The table lists the layer spacing, energy above the bulk, density of states near the Fermi level and mean nearest-neighbour distance of 7 sheets that contain sulfur, as calculated with PBE+D3(BJ) in GPAW 26.7.0.

| crystal | form | layer spacing (Å) | energy above the bulk (J/m²) | DOS within 0.2 eV of the Fermi level (states/eV per atom) | mean nearest-neighbour distance (Å) |
|---|---|---|---|---|---|
| W2Mo2Te7S | 2 layers | 13.2801 | 0.599 | 0.316 | 2.655 |
| HfTaTe2S2 | 2 layers | 6.4117 | 0.566 | 0.506 | 2.600 |
| ZnSiCS | 3 layers | 5.9052 | 0.529 | 0.228 | 1.956 |
| ZrHfNbS6 | 2 layers | 5.7458 | 0.494 | 0.342 | 2.503 |
| Nb2NiS5 | 2 layers | 5.9812 | 0.487 | 0.219 | 2.336 |
| SiSnTe2S2 | 3 layers | 6.2903 | 0.413 | 0.385 | 2.514 |
| TiSnSe3S | 3 layers | 5.9855 | 0.378 | 0.233 | 2.543 |

The mean nearest-neighbour distance is largest for W2Mo2Te7S and smallest for ZnSiCS, with values of 2.655 Å and 1.956 Å respectively. Where the layer spacing is larger, the mean nearest-neighbour distance is usually larger too. Not all crystals follow this pattern. For ZnSiCS, the layer spacing is 5.9052 Å and thus larger than the 5.7458 Å of ZrHfNbS6, while the mean nearest-neighbour distance of ZnSiCS (1.956 Å) is smaller than that of ZrHfNbS6 (2.503 Å). A similar layer spacing, 5.9052 Å for ZnSiCS and 5.9855 Å for TiSnSe3S, is accompanied by a clearly different mean nearest-neighbour distance: 1.956 Å and 2.543 Å respectively.